## Maximum zone-centre phonon frequency without LO shift and minimum optical phonon frequency of crystals that contain niobium

We calculated the maximum zone-centre phonon frequency without LO shift and minimum optical phonon frequency of 11 crystals that contain niobium. The method was MACE-MPA-0, and the runs were done in MACE 0.3.16.

```
crystal           max. phonon at Γ, no LO shift (cm⁻¹)  min. optical phonon at Γ (cm⁻¹)
Ta3NbS10 (Pmm2)                                    378                             -119
Ta3Nb2C5 (Cm)                                      569                              104
NbTeF2 (P4/mmm)                                    422                             -160
ScNbO4 (P-4m2)                                     613                             -130
ZrNbVN3 (Imm2)                                     497                              -82
HfNbSi2Ge2 (C2)                                    309                              105
Nb3Au4 (I4/mmm)                                    161                               52
NbCrMo (P3m1)                                      230                              188
Hf2TaNbC4 (C2/m)                                   696                              114
NbSnS4 (Cmmm)                                      338                              -59
NbAu (P4/mmm)                                      129                               94
```

NbCrMo has the highest minimum optical phonon frequency here, 188 cm⁻¹. NbTeF2 has the lowest, -160 cm⁻¹. Put the minimum optical phonon frequency next to the maximum zone-centre phonon frequency without LO shift. No clear pattern shows up in this set. Compare Ta3Nb2C5 and HfNbSi2Ge2. Their minimum optical phonon frequency is nearly the same, 104 cm⁻¹ and 105 cm⁻¹. Their maximum zone-centre phonon frequency without LO shift is clearly different, 569 cm⁻¹ and 309 cm⁻¹.

The table lists the phonon frequencies. Any negative value in it is really an imaginary frequency. Where one shows up, the structure is not stable in this form.